## Table of minimum direct gaps, crystals that contain boron

For 17 crystals that contain boron, the minimum direct gaps were calculated with PBE using VASP 6.6.1. The results are collected in the following table. The crystal structures were relaxed beforehand with PBEsol. The mean atomic mass is derived from the formula alone and does not come from the calculations.

| crystal | structure | mean atomic mass (u) | minimum direct gap (eV) |
|---|---|---|---|
| GaBAs2 | R3m | 58 | 0.253 |
| Al2BAs3 | P3m1 | 48 | 0.387 |
| Ga2BAs3 | I-4m2 | 63 | 0.537 |
| Ca3BN3 | P4/mmm | 25 | 0.609 |
| InBN2 | P3m1 | 38 | 0.841 |
| B2PN | P3m1 | 17 | 0.916 |
| Sc3AlBN5 | Cm | 24 | 1.183 |
| B2PN | R3m | 17 | 1.358 |
| CsBSe3 | P2_1/c | 76 | 1.789 |
| ScAl4BN6 | P3m1 | 21 | 2.437 |
| Mg2VBO6 | R3 | 21 | 3.037 |
| AlBN2 | P-4m2 | 16 | 3.059 |
| BAs | zinc blende | 43 | 3.279 |
| B6PN5 | P31m | 14 | 3.582 |
| Al2B3N5 | C2 | 16 | 3.826 |
| AlBN2 | P3m1 | 16 | 5.021 |
| BPO4 | I-4 | 18 | 7.595 |

The minimum direct gap ranges from 0.253 eV for GaBAs2 to 7.595 eV for BPO4. In most cases, a crystal with a larger minimum direct gap has a lower mean atomic mass. Comparing BAs with B2PN (P3m1) gives a counterexample. The minimum direct gap is larger for BAs (3.279 eV against 0.916 eV), while the mean atomic mass is higher (43 u against 17 u). The same departure is seen for CsBSe3 relative to Ca3BN3. Although CsBSe3 has the larger minimum direct gap (1.789 eV against 0.609 eV for Ca3BN3), its mean atomic mass, 76 u, is higher than that of Ca3BN3, which is 25 u.